The following values of the median optical transition energy, extinction coefficient at 193 nm and refractive index at 589 nm refer to 6 crystals of three elements and were obtained from r2SCAN calculations performed with VASP. All structures used here were previously relaxed with r2SCAN+rVV10.

```
crystal           median optical transition energy (eV)  extinction coefficient at 193 nm  refractive index at 589 nm
B2PN (Amm2)                                        3.96                               0.6                        3.36
Lu2Ge2O5 (P-3m1)                                   5.34                               1.2                        2.73
In2Ge2O5 (P-3m1)                                   4.59                               1.6                        2.92
Sc2Ge2O5 (P-3m1)                                   5.22                               1.7                        2.73
Ga2PN (Amm2)                                       4.34                               2.1                        3.23
Al2PN (Amm2)                                       5.05                               2.5                        2.98
```

The series B2PN 3.36, Al2PN 2.98, Ga2PN 3.23 differs only in one element, taken from successive rows of the same group, but the refractive index at 589 nm shows no monotonic trend along it. In general, a higher refractive index at 589 nm goes together with a lower median optical transition energy in this set, although the relation is not strict. Al2PN and In2Ge2O5 illustrate that the relation is not strict: Al2PN has the higher refractive index at 589 nm of the two (2.98 against 2.92), yet the higher median optical transition energy (5.05 eV against 4.59 eV).